Calculated effective electron mass, minimum direct gap and mean nearest-neighbour distance of crystals of four elements

For 14 crystals of four elements, we report the effective electron mass, minimum direct gap and mean nearest-neighbour distance as obtained from calculations with r2SCAN, run in the unnamed plane-wave code.

| crystal | structure | electron mass (mₑ) | minimum direct gap (eV) | mean nearest-neighbour distance (Å) |
|---|---|---|---|---|
| ScGa2BN4 | P3m1 | 0.8 | 2.919 | 1.8172 |
| LiWAsO6 | Imma | 1.2 | 3.126 | 1.9018 |
| AlGaIn2O6 | Cm | 0.2 | 2.395 | 1.9443 |
| ScAl2In3N6 | P31m | 0.2 | 1.707 | 1.9838 |
| La3Si2N3O4 | I-4m2 | 0.5 | 2.175 | 2.0983 |
| Y2Sc5GaN8 | P4/mmm | 0.3 | 0.565 | 2.2207 |
| ScPb2BiO6 | Fm-3m | 0.4 | 2.551 | 2.2391 |
| KLaZr2O6 | Fm-3m | 2.9 | 3.066 | 2.2405 |
| Cu2GeSe2S | Cmc2_1 | 0.1 | 0.305 | 2.3000 |
| Al3Ga2AsP4 | R3m | 0.3 | 2.062 | 2.3754 |
| ZnAlCuSe3 | Cm | 0.1 | 1.050 | 2.3942 |
| Al3GaInAs5 | R3m | 0.1 | 0.944 | 2.4698 |
| Ga2AgAsSe2 | I-4m2 | 0.1 | 0.353 | 2.4783 |
| Mg2Zn5Te6S | R3m | 0.2 | 1.178 | 2.6091 |

The minimum direct gap ranges from 0.305 eV for Cu2GeSe2S up to 3.126 eV for LiWAsO6. The effective electron masses and minimum direct gaps in the table broadly rise together, so that a crystal with a larger effective electron mass usually also has a larger minimum direct gap. One departure from this trend is Y2Sc5GaN8: its effective electron mass of 0.3 mₑ is larger than that of AlGaIn2O6 (0.2 mₑ), yet its minimum direct gap, 0.565 eV, is smaller than the 2.395 eV of AlGaIn2O6. Taken together, the 3 crystals in the table that contain selenium reach a mean minimum direct gap of 0.569 eV, while the others average 2.063 eV.

Whether every crystal in this set can be made is not something these calculations reveal, and some of the structures exist only on paper.